# Density and maximum zone-centre phonon frequency without LO shift of crystals that contain oxygen

Listed here are 7 crystals that contain oxygen together with their density and maximum zone-centre phonon frequency without LO shift. The calculations used PBE as implemented in the unnamed code.

```
crystal           structure  density (g/cm³)  max. phonon at Γ, no LO shift (cm⁻¹)
YAlO3      cubic perovskite             5.32                                753.30
LaYAl2O6               Imm2             5.80                                722.26
CaZr2PbO6            P4/mmm             6.06                                757.59
SrNb2PbO6             I-42m             7.11                                695.17
TaSn2SbO6              I4/m             7.21                                730.23
AuAsO2                 P4mm             8.74                                413.10
Hf3NbO8               I-42m             9.25                                682.33
```

Hf3NbO8 and YAlO3 mark the two ends of the range in density, with 9.25 g/cm³ and 5.32 g/cm³. Crystals with a higher density mostly have a lower maximum zone-centre phonon frequency without LO shift. Compare CaZr2PbO6 with YAlO3. CaZr2PbO6 has the higher density, 6.06 g/cm³ against 5.32 g/cm³, and still its maximum zone-centre phonon frequency without LO shift of 757.59 cm⁻¹ is higher than the 753.30 cm⁻¹ of YAlO3.